The table below lists the work function and density of states near the Fermi level of 6 sheets that contain sulfur, all calculated with rSCAN in GPAW. Structure relaxation was done in an earlier step, using PBE+D3(BJ).

```json
[
  {"crystal": "TaS2", "form": "turned 180°, S over S", "work function (eV)": 6.122, "DOS within 0.2 eV of the Fermi level (states/eV per atom)": 0.72},
  {"crystal": "NbMoS4", "form": "2 layers", "work function (eV)": 6.259, "DOS within 0.2 eV of the Fermi level (states/eV per atom)": 0.46},
  {"crystal": "NbWS4", "form": "2 layers", "work function (eV)": 6.154, "DOS within 0.2 eV of the Fermi level (states/eV per atom)": 0.45},
  {"crystal": "Nb2CS2", "form": "3 layers", "work function (eV)": 5.859, "DOS within 0.2 eV of the Fermi level (states/eV per atom)": 0.27},
  {"crystal": "VS2", "form": "turned 180°, S over a hollow", "work function (eV)": 6.022, "DOS within 0.2 eV of the Fermi level (states/eV per atom)": 0.15},
  {"crystal": "Ta2PdS6", "form": "2 layers", "work function (eV)": 5.645, "DOS within 0.2 eV of the Fermi level (states/eV per atom)": 0.11}
]
```

If you sort by work function, NbMoS4 comes out on top with 6.259 eV, while Ta2PdS6 sits at the bottom with 5.645 eV. Looking at density of states near the Fermi level and work function side by side, most crystals with a higher density of states near the Fermi level also show a larger work function. One exception is TaS2. Its density of states near the Fermi level is higher than that of NbMoS4 (0.72 states/eV per atom against 0.46 states/eV per atom), yet its work function is smaller (6.122 eV against 6.259 eV).